# Substitution energy, gap between filled and empty levels, distance to the site's neighbours and change in volume per atom of nickel-doped crystals that contain oxygen

In the following table, 15 nickel-doped crystals that contain oxygen are compared by their substitution energy, gap between filled and empty levels, distance to the site's neighbours and change in volume per atom. These values come from calculations with PBEsol in VASP 6.6.1.

| crystal | crystal structure | defect | substitution energy (eV) | gap between filled and empty levels (eV) | mean distance to neighbours (Å) | change in volume (%) |
|---|---|---|---|---|---|---|
| Sr3HfTi2O9 | Cmmm | Ni-doped, cell of 30 atoms | 8.062 | 0.478 | 1.90 | -2.0 |
| BaSrTi2O6 | P4mm | Ni-doped, cell of 40 atoms | 8.337 | 0.180 | 1.92 | -1.5 |
| Ag2O | Cmme | Ni-doped, +1.6% biaxial strain in the (110) plane, cell of 24 atoms | 0.029 | 0.000 | 1.78 | -2.7 |
| MgZnO2 | P3m1 | Ni-doped, cell of 36 atoms | 2.557 | 0.000 | 1.97 | -0.3 |
| MgZn3O4 | Pm | Ni-doped, cell of 32 atoms | 2.434 | 0.000 | 1.95 | -0.3 |
| Ba2TiSnO6 | Fm-3m | Ni-doped, cell of 40 atoms | 9.013 | 0.588 | 1.94 | -1.0 |
| SrTiO3 | I4/mcm | Ni-doped, cell of 40 atoms | 8.100 | 0.295 | 1.90 | -1.5 |
| MgZnCdO3 | Cm | Ni-doped, cell of 36 atoms | 2.376 | 0.000 | 1.95 | -0.3 |
| La2AlFeO6 | R-3 | Ni-doped, cell of 40 atoms | 0.817 | 0.000 | 2.00 | 1.1 |
| MgZn2O3 | P6_3mc | Ni-doped, cell of 36 atoms | 2.546 | 0.000 | 1.96 | -0.2 |
| Li2TaNbO6 | R3 | Ni-doped, cell of 40 atoms | 4.139 | 0.000 | 2.12 | 0.1 |
| Li3AlGa2O6 | C2/m | Ni-doped, cell of 48 atoms | 4.822 | 0.063 | 2.19 | 1.4 |
| BaSrTiSnO6 | I-4 | Ni-doped, cell of 40 atoms | 8.757 | 0.817 | 1.92 | -1.1 |
| NaFeO2 | P4_12_12 | Ni-doped, cell of 32 atoms | 1.882 | 0.704 | 1.85 | -0.5 |
| BaSnO3 | cubic perovskite | Ni-doped, cell of 35 atoms | 4.508 | 0.654 | 1.96 | -2.6 |

There is a general tendency for the distance to the site's neighbours and the change in volume per atom to rise together, so a larger distance to the site's neighbours usually comes with a larger change in volume per atom. An exception is Ni-doped BaSnO3: its distance to the site's neighbours is larger than that of Ni-doped NaFeO2 (1.96 Å against 1.85 Å), yet its change in volume per atom is smaller (-2.6 % against -0.5 %).

The energies of the defects are for the neutral case, where atoms are exchanged with the pure elements.